# Crystals of three elements: calculated minimum direct gaps

For 10 crystals of three elements, the minimum direct gaps given below were calculated with HSE12s using VASP. Each crystal structure had been relaxed with r2SCAN beforehand. The mean atomic mass was obtained from the chemical formula rather than from the calculations.

```
crystal           mean atomic mass (u)  minimum direct gap (eV)
LiBO2 (I-42d)                    12.44                    9.640
NaBO2 (I-42d)                    16.45                    8.823
Ti2N2O (I4/mmm)                  27.95                    2.328
LaAlO3 (R-3c)                    42.78                    5.628
AgGaS2 (I-42d)                   60.43                    2.434
CuInS2 (P-4m2)                   60.62                    1.352
AlGaSe5 (I-4)                    70.22                    2.485
SnPbO3 (R-3)                     74.78                    4.403
TaCu3Se4 (P-43m)                 85.93                    1.860
SrAg2Te2 (P-3m1)                111.71                    1.798
```

Crystals with a larger minimum direct gap mostly have a lower mean atomic mass. For SnPbO3 and Ti2N2O, the minimum direct gap is 4.403 eV and 2.328 eV, and the mean atomic mass is 74.78 u and 27.95 u. Here the crystal with the larger minimum direct gap has the higher mean atomic mass, against the tendency. Averaged over the 5 crystals that contain oxygen, the minimum direct gap is 6.164 eV. For the remaining crystals the mean is 1.986 eV.